# Computed outward shift of the neighbours, defect formation energy and density of states near the Fermi level for a set of point defects in crystals that contain nickel

The table lists the outward shift of the neighbours, defect formation energy and density of states near the Fermi level of 12 point defects in crystals that contain nickel, calculated with PBEsol in VASP.

```
crystal	crystal structure	defect	mean outward shift of neighbours (Å)	defect formation energy (eV)	DOS within 0.4 eV of the Fermi level (states/eV per atom)
NiSi	Pmmn	Si-on-Ni antisite, cell of 32 atoms	0.0	4.367	0.36
CoNiSi4	P4/mmm	Si-on-Co antisite, cell of 24 atoms	0.1	3.809	0.27
NiPtTe2	R3m	Ni-on-Te antisite (next to 3 Ni), cell of 28 atoms	-0.4	2.612	0.58
Al4CoNiRu2	R-3m	Ni vacancy, cell of 31 atoms	0.0	2.205	0.33
Al4NiRhRu2	Pmm2	Ni-on-Al antisite (next to 6 Al, 2 Rh and 6 Ru), cell of 32 atoms	0.0	2.136	0.38
Al2NiRu	P4/mmm	Ru vacancy, cell of 31 atoms	0.0	2.055	0.42
NiMoP2	P-3m1	P vacancy, +0.8% biaxial strain in the (0001) plane, cell of 35 atoms	0.1	1.872	0.39
NiSe	R3m	Se-on-Ni antisite, cell of 30 atoms	0.1	1.767	0.58
CoNiCu4	R-3m	Co-on-Ni antisite, cell of 24 atoms	0.0	0.736	1.12
BeNi	P4/mmm	Be-on-Ni antisite, −0.8% biaxial strain in the (001) plane, cell of 32 atoms	0.0	0.089	0.40
CoNiPt	P3m1	Co-on-Pt antisite, cell of 27 atoms	0.0	-0.015	1.21
TaNiSi	half-Heusler	Ni-on-Ta antisite, cell of 24 atoms	0.1	-0.342	0.52
```

Crystals with a higher defect formation energy tend to have a lower density of states near the Fermi level. The trend does not hold for the Ni-on-Te antisite in NiPtTe2 against the P vacancy in NiMoP2. Although the Ni-on-Te antisite in NiPtTe2 has a higher defect formation energy, 2.612 eV compared with 1.872 eV, its density of states near the Fermi level of 0.58 states/eV per atom is higher than the 0.39 states/eV per atom of the P vacancy in NiMoP2. The same holds for the Co-on-Ni antisite in CoNiCu4 relative to the Ni-on-Ta antisite in TaNiSi. At 0.736 eV, its defect formation energy is higher than the −0.342 eV of the Ni-on-Ta antisite in TaNiSi, yet its density of states near the Fermi level, 1.12 states/eV per atom, is higher than the 0.52 states/eV per atom of the Ni-on-Ta antisite in TaNiSi. The defect formation energy ranges from −0.342 eV for the Ni-on-Ta antisite in TaNiSi to 4.367 eV for the Si-on-Ni antisite in NiSi. The defects carry no charge. Atoms removed or added are exchanged with the pure elements.